### Crystals of space group C2/m: formation energy, density and density of states near the Fermi level

Here are formation energy, density and density of states near the Fermi level for 10 crystals of space group C2/m. The calculations used PBEsol and were carried out in Quantum ESPRESSO. The mean atomic mass is derived from the formula, not from the calculations.

| crystal | formation energy (eV/atom) | mean atomic mass (u) | density (g/cm³) | DOS within 0.2 eV of the Fermi level (states/eV per atom) |
|---|---|---|---|---|
| WMo2Si2Ge4 | −0.282 | 80.27 | 9.289 | 0.173 |
| MoP2 | −0.618 | 52.63 | 6.123 | 0.223 |
| Cd2Au3 | −0.156 | 163.15 | 15.139 | 0.268 |
| Ti5C2N3 | −1.582 | 30.54 | 5.326 | 0.334 |
| Ta4Nb2N3 | −1.087 | 105.74 | 13.387 | 0.365 |
| TiO | −2.670 | 31.93 | 5.073 | 0.392 |
| Ni3Sn2Sb2 | −0.235 | 93.86 | 8.767 | 0.425 |
| HfTa2CrW2 | 0.103 | 160.01 | 15.822 | 0.466 |
| Mn4FeNiB4 | −0.376 | 37.75 | 7.348 | 0.895 |
| Rh5Ru | 0.005 | 102.60 | 12.623 | 1.117 |

The density ranges from 5.073 g/cm³ for TiO to 15.822 g/cm³ for HfTa2CrW2. The densities mostly follow the mean atomic masses. A crystal with a higher mean atomic mass usually has a higher density. Compare MoP2 with Mn4FeNiB4. The mean atomic mass of MoP2, 52.63 u, is higher than the 37.75 u of Mn4FeNiB4. The density of MoP2, 6.123 g/cm³, is lower than the 7.348 g/cm³ of Mn4FeNiB4. This goes against the tendency. The larger volume per atom of MoP2 accounts for its lower density. That volume is 14.27 Å³. The value for Mn4FeNiB4 is 8.53 Å³. This more than offsets the heavier atoms of MoP2.